### Calculated formation energy, mean nearest-neighbour distance and density for crystals that contain silicon

Here we have 6 crystals that contain silicon, and the table gives their formation energy, mean nearest-neighbour distance and density as we calculate them with PBEsol in CP2K. The mean atomic mass in the table doesn't come from the calculations. We get it straight from the formula.

```
crystal   structure  mean atomic mass (u)  formation energy (eV/atom)  mean nearest-neighbour distance (Å)  density (g/cm³)
SnSiO4           Cc                 35.13                      −1.926                                 1.69              3.7
SnGeSiC        P3m1                 57.86                       0.507                                 2.20              5.0
MoSiGe         Cmmm                 65.55                      −0.373                                 2.63              7.6
Si4GeSn3         Cm                 67.64                       0.163                                 2.50              4.3
LaIrSi3        I4mm                 83.08                      −0.858                                 2.53              7.7
Si3Sn7          R3m                 91.52                       0.126                                 2.66              4.8
```

We find no clear link between mean atomic mass and formation energy across this table. Averaging the formation energy over the 3 crystals that contain germanium gives 0.099 eV/atom. Over the remaining crystals it gives −0.886 eV/atom. Of all these crystals, SnSiO4 shows the lowest formation energy at −1.926 eV/atom, while SnGeSiC reaches 0.507 eV/atom, the highest formation energy here.